The following table gathers 12 crystals that contain cadmium, together with their transverse speed of sound, minimum direct gap and formation energy as calculated at the PBE level in VASP.

| crystal | structure | transverse speed of sound (km/s) | minimum direct gap (eV) | formation energy (eV/atom) |
|---|---|---|---|---|
| CdPdO2 | Pmna | 1.811 | 0.9 | -0.73 |
| Cd2SeS | P-4m2 | 1.790 | 0.7 | -0.62 |
| Cd2TeSe | R3m | 1.589 | 0.2 | -0.52 |
| Zn5CdSeS5 | P3m1 | 2.541 | 1.2 | -0.74 |
| CdPb3S4 | R-3m | 1.774 | 0.7 | -0.52 |
| Cd4TeSe2S | Pmm2 | 1.688 | 0.3 | -0.57 |
| Mg2ZnCdO4 | R3m | 3.546 | 1.4 | -1.91 |
| In2CdO4 | spinel | 2.584 | 1.0 | -1.46 |
| Cd4Te3Se | P-43m | 1.566 | 0.5 | -0.49 |
| Be2Cd2TeSe3 | Pmm2 | 2.194 | 0.8 | -0.55 |
| Zn2Cd2TeSe3 | Pmm2 | 1.887 | 0.4 | -0.59 |
| Cd3Te2Se | Imm2 | 1.589 | 0.4 | -0.51 |

As a rule, though not without exceptions, the crystals whose formation energy is higher are those whose transverse speed of sound is lower. You can see an exception in Be2Cd2TeSe3 and Cd2SeS: Be2Cd2TeSe3 has the higher formation energy of the two, -0.55 eV/atom compared with -0.62 eV/atom, and still its transverse speed of sound (2.194 km/s) is higher than that of Cd2SeS (1.790 km/s).

These results do not establish that every crystal listed can be made, and some of them exist only on paper.